The following lattice parameter a, band gap on the k-point mesh and net spin moment per atom values were obtained from VASP 6.6.1 calculations with PBE+U. The set comprised 6 crystals of space group P4_2/m. A gap below 0.1 eV counts as zero. No calculation was needed for the mean atomic mass, which followed from the formula.

| crystal | mean atomic mass (u) | a (Å) | gap on the k-point mesh (eV) | net moment per atom (μB) |
|---|---|---|---|---|
| K2Mn4O9 | 29.5 | 5.803 | 0.40 | 0.8 |
| YFeF6 | 32.3 | 4.913 | 3.68 | 0.6 |
| Cs2Cr4O9 | 41.2 | 5.877 | 0.93 | 0.5 |
| Rb2V4O9 | 34.6 | 5.789 | 2.35 | 0.3 |
| Cs2V4O9 | 40.9 | 5.853 | 2.37 | 0.3 |
| K2Cr4O9 | 28.7 | 5.780 | 0.95 | 0.0 |

- As a rule, where the mean atomic mass was higher, the lattice parameter a was larger too.
- Against the tendency, YFeF6 shows a higher mean atomic mass than K2Mn4O9 (32.3 u vs. 29.5 u), while its lattice parameter a is smaller (4.913 Å vs. 5.803 Å).
- The largest lattice parameter a in the table belonged to Cs2Cr4O9, at 5.877 Å, and the smallest to YFeF6, at 4.913 Å.